The table lists the band gaps of 7 crystals of space group Imm2, calculated with LDA in VASP 6.6.1. Unlike the other columns, the mean atomic mass follows directly from each formula.

```
crystal  band gap (eV)  mean atomic mass (u)
InAs               0.1                  94.9
AlN                2.8                  20.5
GaSb               0.1                  95.7
InSb               0.0                 118.3
AlP                1.4                  29.0
BeTe               1.7                  68.3
MgS                3.4                  28.2
```

Where the mean atomic mass is higher, the band gap is mostly smaller. BeTe and AlP go against this tendency. The mean atomic mass of BeTe is higher (68.3 u against 29.0 u), yet its band gap is larger: 1.7 eV against 1.4 eV. Of all entries, MgS has the largest band gap (3.4 eV) and InSb the smallest (0.0 eV).